The table lists the mean nearest-neighbour distance and Fermi velocity of 8 crystals that contain platinum, which we calculate with PBE in SIESTA. The formula fixes the mean atomic mass, so this column is not a calculated result.

```
crystal             mean atomic mass (u)  mean nearest-neighbour distance (Å)  mean Fermi velocity (×10⁵ m/s)
AuPt (R-3m)                       196.03                               2.8530                           6.365
PtPb (NiAs type)                  201.14                               2.8324                           7.459
PdPtPbSb (P3m1)                   157.62                               2.7915                           7.293
AlPt3 (Cu3Au type)                153.06                               2.7738                           3.768
AgPtW2 (Pmm2)                     167.66                               2.7560                           3.995
LiPt (WC type)                    101.01                               2.6512                           8.834
CoPt (WC type)                    127.01                               2.6486                           3.583
CoCuPt (P3m1)                     105.85                               2.5704                           3.509
```

The largest value of the mean nearest-neighbour distance belongs to AuPt (2.8530 Å) and the smallest to CoCuPt (2.5704 Å). The mean nearest-neighbour distance and the mean atomic mass tend to move together: where the mean nearest-neighbour distance is larger, the mean atomic mass is usually higher too. A comparison of AuPt and PtPb runs against this tendency. AuPt has the larger mean nearest-neighbour distance of the two (2.8530 Å against 2.8324 Å), while its mean atomic mass (196.03 u) is lower than that of PtPb (201.14 u).